The table below lists the density of states near the Fermi level, Fermi velocity and volume per atom of 8 crystals of space group R-3m, calculated with PBEsol in VASP.

<table>
<tr><th>crystal</th><th>DOS within 0.2 eV of the Fermi level (states/eV per atom)</th><th>mean Fermi velocity (×10⁵ m/s)</th><th>volume per atom (Å³)</th></tr>
<tr><td>Ni2PF</td><td>0.4</td><td>2.40</td><td>10.8</td></tr>
<tr><td>Pd3Pt</td><td>2.0</td><td>3.04</td><td>14.6</td></tr>
<tr><td>SrZrSb2</td><td>0.2</td><td>6.05</td><td>29.1</td></tr>
<tr><td>Ru2N</td><td>1.0</td><td>4.61</td><td>10.8</td></tr>
<tr><td>Zr2SeN</td><td>0.4</td><td>4.81</td><td>15.7</td></tr>
<tr><td>Lu2BiSb</td><td>0.2</td><td>7.54</td><td>27.9</td></tr>
<tr><td>Ag</td><td>0.3</td><td>13.18</td><td>16.6</td></tr>
<tr><td>V2N</td><td>0.8</td><td>3.00</td><td>10.3</td></tr>
</table>

Of the crystals in the table, SrZrSb2 had the largest volume per atom (29.1 Å³) and V2N the smallest volume per atom (10.3 Å³). Crystals with a higher Fermi velocity mostly had a larger volume per atom as well, though not in every case.

The trend did not hold for Ag and SrZrSb2: Ag had the higher Fermi velocity (13.18 ×10⁵ m/s, against 6.05 ×10⁵ m/s for SrZrSb2), but its volume per atom, 16.6 Å³, was smaller than that of SrZrSb2, 29.1 Å³. Taking only the 3 crystals that contain nitrogen gave a mean volume per atom of 12.3 Å³. The other crystals averaged 19.8 Å³.